For this comparison I took 10 crystals that contain arsenic and calculated their band gaps with PBE, using FLEUR. Unlike the other values, the mean atomic mass comes straight from the chemical formula.

<table>
<tr><th>crystal</th><th>mean atomic mass (u)</th><th>band gap (eV)</th></tr>
<tr><td>Al2AsP (P-4m2)</td><td>40.0</td><td>1.271</td></tr>
<tr><td>Ca4As2O (I4/mmm)</td><td>46.6</td><td>1.227</td></tr>
<tr><td>Li3As (P6/mmm)</td><td>23.9</td><td>0.967</td></tr>
<tr><td>Mg3As2 (P-3m1)</td><td>44.6</td><td>0.854</td></tr>
<tr><td>Ga2In2AsP3 (Cmm2)</td><td>67.1</td><td>0.418</td></tr>
<tr><td>Sr6BiAsN2 (Fm-3m)</td><td>83.8</td><td>0.392</td></tr>
<tr><td>EuPd2AsP (P4mm)</td><td>94.1</td><td>0.000</td></tr>
<tr><td>SrPd2As2 (I4/mmm)</td><td>90.1</td><td>0.000</td></tr>
<tr><td>In2AsN (P-4m2)</td><td>79.6</td><td>0.000</td></tr>
<tr><td>CuAsS (Pnma)</td><td>56.8</td><td>0.000</td></tr>
</table>

As a rule of thumb, the mean atomic mass and the band gap pull in opposite directions here: where the mean atomic mass is higher, the band gap tends to be smaller. Sr6BiAsN2 and CuAsS break the pattern. With 83.8 u, Sr6BiAsN2 has the higher mean atomic mass (against 56.8 u for CuAsS), while its band gap of 0.392 eV is larger than the 0.000 eV of CuAsS.